We now look at 8 films that contain boron. Their mean nearest-neighbour distance and ionisation energy, as given below, come from PBEsol calculations carried out in Quantum ESPRESSO 7.5.

```
crystal             crystal structure                    film  mean nearest-neighbour distance (Å)  ionisation energy (eV)
Al2In2BAs5(010)                    Cm                   4.0 Å                                2.291                   5.422
AlBPN(11-20)                     P3m1                   7.9 Å                                1.706                   5.227
Al2B2PN3(010)                      Cm                   4.0 Å                                1.657                   5.045
Al3In2B5N10(11-20)                  –  7 Å, In at the surface                                1.615                   4.130
GaBN2(11-20)                      R3m                   7.2 Å                                1.605                   5.164
AlB2N3(110)                         –  8 Å, Al at the surface                                1.598                   2.838
B4PN3(010)                         Cm                   5.4 Å                                1.485                   5.712
BN(11-20)                    wurtzite                   5.1 Å                                1.463                   6.617
```

The mean nearest-neighbour distance ranges from 1.463 Å for BN(11-20) up to 2.291 Å for Al2In2BAs5(010). If we compare the ionisation energy with the mean nearest-neighbour distance, no consistent pattern appears for these crystals.